# A table of Young's modulus and longitudinal speed of sound for crystals that contain copper

Using MACE-MPA-0 in MACE 0.3.16, we calculated the Young's modulus and longitudinal speed of sound of 12 crystals that contain copper, and the results are listed below.

| crystal | structure | Young's modulus (GPa) | longitudinal speed of sound (km/s) |
|---|---|---|---|
| AlCuO2 | P6_3/mmc | 193.4 | 7.4 |
| Al2CuRh3 | P4/mmm | 247.5 | 6.0 |
| ZnCuSn2O6 | R3 | 131.9 | 6.0 |
| Co3Cu | Cu3Au type | 229.7 | 5.8 |
| Ti2MnAl2FeCu2 | P-4m2 | 156.6 | 5.8 |
| MgZnCu2O4 | Pm | 73.8 | 5.7 |
| CoNi2Cu3 | Pmmm | 196.6 | 5.5 |
| Mg2CdCu3O6 | Cm | 65.4 | 5.3 |
| MgCdCu4Si2Se8 | Pm | 53.6 | 4.1 |
| Cu2HgSiSe4 | I-42m | 54.8 | 3.8 |
| CoCu2AuSn4 | P2/m | 79.5 | 3.6 |
| Cu3Ag3Sn2 | P-6m2 | 61.3 | 3.4 |

A higher longitudinal speed of sound mostly comes with a higher Young's modulus in this table, though not in every case. Exceptions exist. Take ZnCuSn2O6: its longitudinal speed of sound, 6.0 km/s, is higher than that of CoNi2Cu3, 5.5 km/s. Yet its Young's modulus, 131.9 GPa, is lower than that of CoNi2Cu3, 196.6 GPa.